The data cover 11 point defects in crystals that contain silicon. For each one the table gives the outward shift of the neighbours and gap between filled and empty levels. We calculated them with PBEsol, using Quantum ESPRESSO.

```
crystal	crystal structure	defect	mean outward shift of neighbours (Å)	gap between filled and empty levels (eV)
Si3Ge4	R3m	Si vacancy (site 5 of 6), cell of 41 atoms	-0.5	0.00
ZrSiC2	P3m1	C vacancy (site 4 of 8), cell of 47 atoms	-0.1	0.08
Si5GeN8	I-4	Ge-on-Si antisite (site 1 of 2), cell of 28 atoms	0.1	3.56
SiPb2Se4	P2_1/c	Si vacancy, cell of 27 atoms	0.2	0.86
Si2Ge	P-3m1	Si-on-Ge antisite, +1% biaxial strain in the (0001) plane, cell of 24 atoms	0.0	0.42
Si3GeO8	Cmmm	Ge-on-Si antisite (site 2 of 2), cell of 24 atoms	0.1	3.79
ZrSiS	Cmme	Si vacancy, +1.6% biaxial strain in the (110) plane, cell of 23 atoms	0.0	0.00
Ge2SiN4	R3m	N vacancy (site 3 of 4), cell of 27 atoms	0.0	0.00
Si2GeN4	Cc	Ge vacancy, cell of 27 atoms	0.0	0.00
SiSnC2	P-4m2	Sn vacancy, cell of 31 atoms	0.0	0.12
SiGe6Sn5	P3m1	Ge vacancy (site 4 of 6), cell of 35 atoms	-0.5	0.00
```

In most cases, the gap between filled and empty levels is larger where the outward shift of the neighbours is larger. This is a tendency, not a rule. The trend does not hold for the Si vacancy in ZrSiS and the C vacancy in ZrSiC2. Outward shift of the neighbours: 0.0 Å for the Si vacancy in ZrSiS, -0.1 Å for the C vacancy in ZrSiC2. Gap between filled and empty levels: 0.00 eV for the Si vacancy in ZrSiS, 0.08 eV for the C vacancy in ZrSiC2. So the Si vacancy in ZrSiS has the larger outward shift of the neighbours, but its gap between filled and empty levels is smaller.